We calculated the change in volume per atom, substitution energy and distance to the site's neighbours of 18 cadmium-doped crystals with PET-OMat-S, using UPET, and collect the results here.

| crystal | crystal structure | defect | change in volume (%) | substitution energy (eV) | mean distance to neighbours (Å) |
|---|---|---|---|---|---|
| Sc3GaO6 | R-3 | Cd-doped, cell of 40 atoms | 2.711 | 7.281 | 2.2843 |
| Sc2InN3 | P-3m1 | Cd-doped, cell of 36 atoms | 1.011 | 5.730 | 2.4018 |
| Li2S | antifluorite | Cd-doped, cell of 48 atoms | 1.806 | 2.366 | 2.5473 |
| Y2O3 | P-3m1 | Cd-doped, cell of 45 atoms | 0.837 | 6.916 | 2.5532 |
| AlNi7 | Fm-3m | Cd-doped, cell of 32 atoms | 1.922 | 2.428 | 2.5760 |
| Zn2SeS | P3m1 | Cd-doped, cell of 36 atoms | 1.409 | 0.471 | 2.5900 |
| Al3InAs3P | Cm | Cd-doped, cell of 32 atoms | -0.025 | 0.572 | 2.6259 |
| LiAl2Rh | Heusler | Cd-doped, cell of 32 atoms | 1.514 | 1.133 | 2.6876 |
| ZrZn2 | cubic Laves | Cd-doped, cell of 24 atoms | 1.786 | 0.605 | 2.6936 |
| CuPd | CsCl type | Cd-doped, cell of 32 atoms | 1.876 | -0.457 | 2.6971 |
| Cu3Sn | P6_3/mmc | Cd-doped, cell of 24 atoms | -0.765 | 0.142 | 2.7594 |
| Al2CoCu | P4/mmm | Cd-doped, cell of 32 atoms | 1.811 | 1.555 | 2.7706 |
| Ti6Al16Pt7 | Fm-3m | Cd-doped, cell of 29 atoms | 1.709 | 1.844 | 2.8601 |
| Mg2ZnAg | Heusler | Cd-doped, cell of 32 atoms | 1.089 | 0.407 | 2.9358 |
| InAu2Bi | P-6m2 | Cd-doped, cell of 32 atoms | -0.259 | 0.176 | 2.9635 |
| AlAgTe2 | Pm | Cd-doped, cell of 32 atoms | 0.757 | -0.394 | 2.9661 |
| Mn3PdTe4 | C2/m | Cd-doped, cell of 32 atoms | 1.714 | 0.127 | 2.9984 |
| TiSb2 | I4/mcm | Cd-doped, cell of 24 atoms | 0.077 | 0.899 | 3.0129 |

The distance to the site's neighbours and the substitution energy tend to move in opposite directions, so a larger distance to the site's neighbours usually comes with a lower substitution energy. One exception is Cd-doped TiSb2, with a distance to the site's neighbours of 3.0129 Å and a substitution energy of 0.899 eV, compared with Cd-doped CuPd, with a distance to the site's neighbours of 2.6971 Å and a substitution energy of -0.457 eV. Its distance to the site's neighbours is larger, but its substitution energy is higher. Comparing Cd-doped Ti6Al16Pt7 with Cd-doped Zn2SeS gives a further exception. The distance to the site's neighbours is larger for Cd-doped Ti6Al16Pt7 (2.8601 Å against 2.5900 Å), but the substitution energy of Cd-doped Ti6Al16Pt7 is higher (1.844 eV against 0.471 eV). The substitution energy spans from -0.457 eV for Cd-doped CuPd to 7.281 eV for Cd-doped Sc3GaO6. For Cd-doped Y2O3 and Cd-doped AlNi7, the distance to the site's neighbours hardly differs (2.5532 Å against 2.5760 Å), whereas the substitution energy does (6.916 eV against 2.428 eV).

For the defect energies, the defects are neutral and atoms are exchanged with the pure elements.